Data for crystals of space group R3m: calculated band gaps

Listed here are 12 crystals of space group R3m with their band gaps. These are calculated values, obtained with r2SCAN in GPAW, not measurements. All structures were first relaxed with PBE. Only then were the listed properties calculated, with a different method. The mean atomic mass listed here follows from the formula alone and is not an output of the calculations.

```
crystal     mean atomic mass (u)  band gap (eV)
HgZnTe2                    130.3          0.326
Re3MoTe4S4                 107.8          0.000
GeTe                       100.1          0.638
GaInSbAs                    95.3          0.000
Ga2BiP                      94.8          0.000
Ga2SbAs                     84.0          0.000
In2AsP                      83.9          0.268
VTlC2                       69.8          0.407
MgZnSe2                     61.9          2.114
Ga2AsP                      61.3          1.227
BaTiO3                      46.6          2.973
Al2AsP                      40.0          1.755
```

The mean atomic mass and the band gap tend to run in opposite directions here. Where the mean atomic mass is higher, the band gap is mostly smaller. Compare HgZnTe2 with Ga2BiP: the mean atomic mass of HgZnTe2 is higher (130.3 u against 94.8 u), while its band gap is larger (0.326 eV against 0.000 eV). This runs against the tendency. A simple case is the series Al2AsP 1.755 eV, Ga2AsP 1.227 eV, In2AsP 0.268 eV: one element steps down its group, and with every step the band gap falls.